### Mean nearest-neighbour distance and surface energy across films with (010) faces

Table of mean nearest-neighbour distance and surface energy for 15 films with (010) faces. The calculations were done in LAMMPS with MEAM.

| crystal | crystal structure | film | mean nearest-neighbour distance (Å) | surface energy (J/m²) |
|---|---|---|---|---|
| TiAl2(010) | Cmmm | 12.2 Å | 2.840 | 1.93 |
| VPt2(010) | Immm | 7.6 Å | 2.671 | 2.70 |
| Al6Co(010) | Immm | 5.6 Å | 2.628 | 1.06 |
| Ni2Pd(010) | Immm | 8.8 Å | 2.536 | 1.82 |
| VNi2(010) | Immm | 3.6 Å | 2.502 | 2.46 |
| Fe3Pd(010) | Cmmm | 8.4 Å | 2.498 | 1.61 |
| FeNi(010) | P4/mmm | 5.4 Å | 2.477 | 2.14 |
| Cu2Pt(010) | P2_1/m | 4.0 Å | 2.474 | 1.71 |
| Fe5Ni(010) | Cmmm | 18.1 Å | 2.459 | 2.32 |
| Cu3Pt(010) | C2/m | 4.1 Å | 2.457 | 1.65 |
| MnFe3(010) | Cmmm | 4.0 Å | 2.440 | 2.14 |
| MnFe2Co(010) | Imm2 | 8.1 Å | 2.438 | 2.12 |
| Al3CoNi2(010) | P2_1/m | 8.0 Å | 2.433 | 1.46 |
| NiCu5(010) | C2/m | 3.8 Å | 2.432 | 1.40 |
| FeCo(010) | P2_1/m | 8.0 Å | 2.369 | 2.27 |

- VPt2(010) comes out with the highest surface energy, 2.70 J/m². The lowest surface energy belongs to Al6Co(010), at 1.06 J/m².
- Surface energy and mean nearest-neighbour distance look unrelated in this set, at least as far as we can tell from the table.
- Mean surface energy: 1.48 J/m² for the 3 crystals that contain aluminium, 2.03 J/m² for all others.